Properties of crystals that contain titanium: mean nearest-neighbour distance, formation energy and density of states near the Fermi level

Listed here are 8 crystals that contain titanium with their mean nearest-neighbour distance, formation energy and density of states near the Fermi level. The values were calculated with TM, using VASP 6.6.1.

| crystal | mean nearest-neighbour distance (Å) | formation energy (eV/atom) | DOS within 0.2 eV of the Fermi level (states/eV per atom) |
|---|---|---|---|
| TiAl2Co (P4/mmm) | 2.535 | -0.4956 | 0.7 |
| Ti6Si2Ge (P-62m) | 2.584 | -0.7554 | 0.6 |
| Ti4Al3 (P6/mmm) | 2.576 | -0.3769 | 0.6 |
| TiAu (P4/nmm) | 2.720 | -0.4207 | 0.5 |
| TiNbSi4 (Amm2) | 2.501 | -0.6565 | 0.4 |
| ZrHfTiN3 (Imm2) | 2.200 | -1.8401 | 0.4 |
| TiTa3C4 (Pm-3m) | 2.211 | -0.8147 | 0.3 |
| BaTiS3 (cubic perovskite) | 2.595 | -1.7987 | 0.2 |

On the whole, the formation energy is higher where the density of states near the Fermi level is higher. The tendency does not hold for TiAl2Co and Ti4Al3. With a density of states near the Fermi level of 0.7 states/eV per atom, TiAl2Co exceeds Ti4Al3 (0.6 states/eV per atom), while its formation energy of -0.4956 eV/atom is lower than the -0.3769 eV/atom of Ti4Al3. In this table the highest density of states near the Fermi level belongs to TiAl2Co (0.7 states/eV per atom) and the lowest to BaTiS3 (0.2 states/eV per atom).